**Calculated band gap and elastic constant C12 of crystals of four elements**

For 10 crystals of four elements, the band gap and elastic constant C12 were calculated with PBEsol using Quantum ESPRESSO 7.5, and the results are gathered in the following table. The calculations do not indicate whether every crystal listed here can be made, and some of them are so far known only on paper.

\begin{tabular}{lrr}
\hline
crystal & band gap (eV) & C12 (GPa) \\
\hline
ScAl2Ga3N6 (P-4m2) & 2.4 & 57.5 \\
Ba2CuIO2 (R-3m) & 2.1 & 37.1 \\
Zn2CdBr4F2 (I4/mmm) & 1.5 & 24.0 \\
BaAgSF (P4/nmm) & 1.4 & 34.4 \\
KSr2AsBr2 (P-6m2) & 0.6 & 21.0 \\
Mg2ZnCdO4 (P4mm) & 0.6 & 89.4 \\
Li5GaTeN2 (P4/mmm) & 0.4 & 14.3 \\
SrAlSiH (P3m1) & 0.4 & 42.2 \\
Ba2SnPbO6 (Fm-3m) & 0.0 & 71.4 \\
GaHgSbSe (R3m) & 0.0 & 33.0 \\
\hline
\end{tabular}

The band gap offers little guidance as to the elastic constant C12 here, since the two show no clear connection across the table. Taken as a group, the 3 crystals that contain oxygen show a mean elastic constant C12 of 66.0 GPa, compared with 32.3 GPa for the others.